Calculated band gaps of crystals that contain caesium

This table holds calculated values for 9 crystals that contain caesium. It gives their band gaps. HSE06 in VASP was used. Before these calculations, the structures were relaxed with PBE. Mean atomic mass is fixed by the formula. It is not an output of the calculations.

| crystal | structure | mean atomic mass (u) | band gap (eV) |
|---|---|---|---|
| CsRbZrCl6 | F-43m | 58 | 5.0 |
| CsNaS | P4/nmm | 63 | 3.4 |
| Cs2BaHfS4 | P-3m1 | 89 | 0.0 |
| Cs2Ni2PdSe4 | C2/m | 90 | 1.8 |
| Cs2Ag2I3Cl3 | Fmm2 | 97 | 0.5 |
| Cs5NaSe3 | P-62m | 103 | 1.9 |
| CsTlBr3 | Fm-3m | 115 | 1.0 |
| Cs2TeI6 | Fm-3m | 128 | 2.1 |
| CsRbHgPdI6 | P4_2/mmc | 129 | 1.9 |

The band gap is largest for CsRbZrCl6 (5.0 eV) and smallest for Cs2BaHfS4 (0.0 eV). In this table, the band gap does not follow the mean atomic mass in any clear way.